The following Fermi velocity and density of states near the Fermi level of 9 crystals that contain platinum were calculated with Elk at the LDA level. All crystal structures are those relaxed with PBE before the present runs. The mean atomic mass is not a calculated result but follows from the formula.

| crystal | mean atomic mass (u) | mean Fermi velocity (×10⁵ m/s) | DOS within 0.2 eV of the Fermi level (states/eV per atom) |
|---|---|---|---|
| InPt3 (Cu3Au type) | 175.0 | 3.802 | 0.785 |
| ZnPt3 (Cu3Au type) | 162.7 | 3.817 | 0.972 |
| FePt3 (Cu3Au type) | 160.3 | 2.754 | 1.218 |
| ScPt3 (Cu3Au type) | 157.5 | 3.788 | 0.715 |
| PtRuSiGe (P4mm) | 99.2 | 4.456 | 0.406 |
| LiGa2Pt (Heusler) | 85.4 | 10.652 | 0.233 |
| Al2Pt (P4/mmm) | 83.0 | 8.107 | 0.427 |
| Al2Pt (antifluorite) | 83.0 | 9.842 | 0.398 |
| Al2CuPt (P4mm) | 78.1 | 8.467 | 0.255 |

The density of states near the Fermi level tends to run against the Fermi velocity: a higher Fermi velocity usually comes with a lower density of states near the Fermi level. Compare ZnPt3 with ScPt3: the Fermi velocity is 3.817 ×10⁵ m/s against 3.788 ×10⁵ m/s, while the density of states near the Fermi level is 0.972 states/eV per atom against 0.715 states/eV per atom, so the density of states near the Fermi level of ZnPt3 is higher despite its higher Fermi velocity. Averaged over the 3 crystals that contain aluminium, the density of states near the Fermi level is 0.360 states/eV per atom, compared with 0.722 states/eV per atom for the rest. FePt3 has the highest density of states near the Fermi level in the table (1.218 states/eV per atom), and LiGa2Pt has the lowest density of states near the Fermi level (0.233 states/eV per atom).